Table of defect formation energy and maximum gap near the Fermi level for lithium interstitials

Listed below are the defect formation energy and maximum gap near the Fermi level of 16 lithium interstitials, each computed at the r2SCAN level with VASP 6.6.1.

```json
[
  {"crystal": "LiAsSe2", "crystal structure": "C2/m", "defect": "Li interstitial, cell of 33 atoms", "defect formation energy (eV)": -1.3, "max. gap near the Fermi level (eV)": 0.393},
  {"crystal": "Zn4CdTeSe4", "crystal structure": "R3m", "defect": "Li interstitial, cell of 31 atoms", "defect formation energy (eV)": 0.2, "max. gap near the Fermi level (eV)": 0.508},
  {"crystal": "GaAlP2", "crystal structure": "R3m", "defect": "Li interstitial, cell of 33 atoms", "defect formation energy (eV)": 0.6, "max. gap near the Fermi level (eV)": 1.758},
  {"crystal": "AlAs", "crystal structure": "wurtzite", "defect": "Li interstitial, cell of 49 atoms", "defect formation energy (eV)": 0.8, "max. gap near the Fermi level (eV)": 2.096},
  {"crystal": "KLaTi2O6", "crystal structure": "P4/mmm", "defect": "Li interstitial, cell of 41 atoms", "defect formation energy (eV)": 0.7, "max. gap near the Fermi level (eV)": 2.433},
  {"crystal": "ScN", "crystal structure": "zinc blende", "defect": "Li interstitial, cell of 33 atoms", "defect formation energy (eV)": 0.5, "max. gap near the Fermi level (eV)": 2.777},
  {"crystal": "Si3N4", "crystal structure": "I-43d", "defect": "Li interstitial, cell of 29 atoms", "defect formation energy (eV)": 4.7, "max. gap near the Fermi level (eV)": 3.039},
  {"crystal": "SrZrTeO6", "crystal structure": "P312", "defect": "Li interstitial, cell of 28 atoms", "defect formation energy (eV)": -1.3, "max. gap near the Fermi level (eV)": 3.177},
  {"crystal": "LiGe2N3", "crystal structure": "Cmc2_1", "defect": "Li interstitial, cell of 37 atoms", "defect formation energy (eV)": 2.3, "max. gap near the Fermi level (eV)": 3.368},
  {"crystal": "La2Ti2O7", "crystal structure": "Fd-3m", "defect": "Li interstitial, cell of 45 atoms", "defect formation energy (eV)": 0.3, "max. gap near the Fermi level (eV)": 3.437},
  {"crystal": "AlN", "crystal structure": "zinc blende", "defect": "Li interstitial, cell of 33 atoms", "defect formation energy (eV)": 2.7, "max. gap near the Fermi level (eV)": 3.826},
  {"crystal": "C", "crystal structure": "diamond", "defect": "Li interstitial, cell of 33 atoms", "defect formation energy (eV)": 8.7, "max. gap near the Fermi level (eV)": 4.212},
  {"crystal": "HfO2", "crystal structure": "Pca2_1", "defect": "Li interstitial, cell of 25 atoms", "defect formation energy (eV)": 2.3, "max. gap near the Fermi level (eV)": 4.437},
  {"crystal": "ThHf2O6", "crystal structure": "P-31m", "defect": "Li interstitial, cell of 28 atoms", "defect formation energy (eV)": 0.9, "max. gap near the Fermi level (eV)": 5.131},
  {"crystal": "BaLiF3", "crystal structure": "cubic perovskite", "defect": "Li interstitial, cell of 41 atoms", "defect formation energy (eV)": 3.9, "max. gap near the Fermi level (eV)": 7.373},
  {"crystal": "BPO4", "crystal structure": "I-4", "defect": "Li interstitial, cell of 31 atoms", "defect formation energy (eV)": 2.8, "max. gap near the Fermi level (eV)": 8.041}
]
```

When the crystals were compared pairwise, the one with the larger maximum gap near the Fermi level usually also had the higher defect formation energy. Compared with the Li interstitial in Si3N4, the Li interstitial in ThHf2O6 had a larger maximum gap near the Fermi level (5.131 eV against 3.039 eV) but a lower defect formation energy (0.9 eV against 4.7 eV), contrary to the trend.